Here we list volume per atom and density for 6 crystals of space group I4_1/amd. The calculations used revPBE and were run in SIESTA 5.4.2. Unlike the other values, the mean atomic mass does not come from the calculations. It is fixed by the formula.

```
crystal  volume per atom (Å³)  density (g/cm³)  mean atomic mass (u)
SrO2                   20.322             3.26                    40
PdPt                   15.596            16.05                   151
CaCrO4                 14.725             2.93                    26
CuRhO2                 11.066             7.44                    50
SiO2                    8.979             3.70                    20
CrB                     8.425             6.19                    31
```

As a rule of thumb, a higher mean atomic mass comes with a higher density in this table. Some crystals do not follow it. Compare SrO2 and SiO2. SrO2 has the higher mean atomic mass, 40 u against 20 u. But its density is lower, 3.26 g/cm³ against 3.70 g/cm³. Although its atoms weigh more, SrO2 is less dense than SiO2. Its volume per atom is larger, 20.322 Å³ against 8.979 Å³. Density depends only on mass and volume per atom, so this is the reason. Among these crystals, the density of PdPt is highest, at 16.05 g/cm³. The density of CaCrO4 is lowest, at 2.93 g/cm³.